Below you will find 15 films with (11-20) faces that contain sulfur, each with its ionisation energy, electron affinity, band gap and surface energy as calculated in VASP with PBEsol.

<table>
<tr><th>crystal</th><th>crystal structure</th><th>film</th><th>ionisation energy (eV)</th><th>electron affinity (eV)</th><th>band gap (eV)</th><th>surface energy (J/m²)</th></tr>
<tr><td>Na3LiS4(11-20)</td><td>P-6m2</td><td>6.5 Å</td><td>4.17</td><td>2.970</td><td>1.196</td><td>0.39</td></tr>
<tr><td>Zn3BeSeS3(11-20)</td><td>P3m1</td><td>7.5 Å</td><td>5.99</td><td>3.276</td><td>2.710</td><td>0.37</td></tr>
<tr><td>Sc2SeSO(11-20)</td><td>P6_3mc</td><td>7.1 Å</td><td>5.06</td><td>3.380</td><td>1.684</td><td>0.68</td></tr>
<tr><td>Mg2Zn3S5(11-20)</td><td>R3m</td><td>7.7 Å</td><td>6.18</td><td>3.383</td><td>2.802</td><td>0.52</td></tr>
<tr><td>MgZn3S4(11-20)</td><td>P3m1</td><td>9.6 Å</td><td>6.14</td><td>3.413</td><td>2.722</td><td>0.48</td></tr>
<tr><td>LiAlS2(11-20)</td><td>P3m1</td><td>11.3 Å</td><td>6.06</td><td>3.687</td><td>2.373</td><td>0.31</td></tr>
<tr><td>MgZn2HgS4(11-20)</td><td>P3m1</td><td>3.9 Å</td><td>6.18</td><td>3.737</td><td>2.447</td><td>0.34</td></tr>
<tr><td>Cd5SeS4(11-20)</td><td>R3m</td><td>4.2 Å</td><td>5.91</td><td>3.860</td><td>2.054</td><td>0.34</td></tr>
<tr><td>LiInS2(11-20)</td><td>R3m</td><td>7.5 Å</td><td>6.40</td><td>3.902</td><td>2.494</td><td>0.38</td></tr>
<tr><td>Hg5Te2Se2S(11-20)</td><td>R3m</td><td>4.4 Å</td><td>5.21</td><td>4.010</td><td>1.199</td><td>0.13</td></tr>
<tr><td>Zn2CdSe2S(11-20)</td><td>P3m1</td><td>10.1 Å</td><td>5.76</td><td>4.084</td><td>1.677</td><td>0.41</td></tr>
<tr><td>AlTlSeS(11-20)</td><td>R3m</td><td>3.7 Å</td><td>5.82</td><td>4.092</td><td>1.730</td><td>0.14</td></tr>
<tr><td>CdPbS2(11-20)</td><td>R-3m</td><td>6.0 Å</td><td>4.66</td><td>4.192</td><td>0.465</td><td>0.58</td></tr>
<tr><td>AlAgS2(11-20)</td><td>P3m1</td><td>15.7 Å</td><td>5.78</td><td>4.247</td><td>1.537</td><td>0.41</td></tr>
<tr><td>YNbSN2(11-20)</td><td>P-6m2</td><td>7.3 Å</td><td>5.50</td><td>4.808</td><td>0.695</td><td>0.90</td></tr>
</table>

The ionisation energy ranges from 4.17 eV for Na3LiS4(11-20) up to 6.40 eV for LiInS2(11-20). As a rough guide, the crystals whose band gap is larger are mostly also the ones whose ionisation energy is higher. The tendency does not hold for Zn3BeSeS3(11-20) and MgZn2HgS4(11-20). Although Zn3BeSeS3(11-20) has a larger band gap (2.710 eV against 2.447 eV), its ionisation energy (5.99 eV) is lower than that of MgZn2HgS4(11-20) (6.18 eV).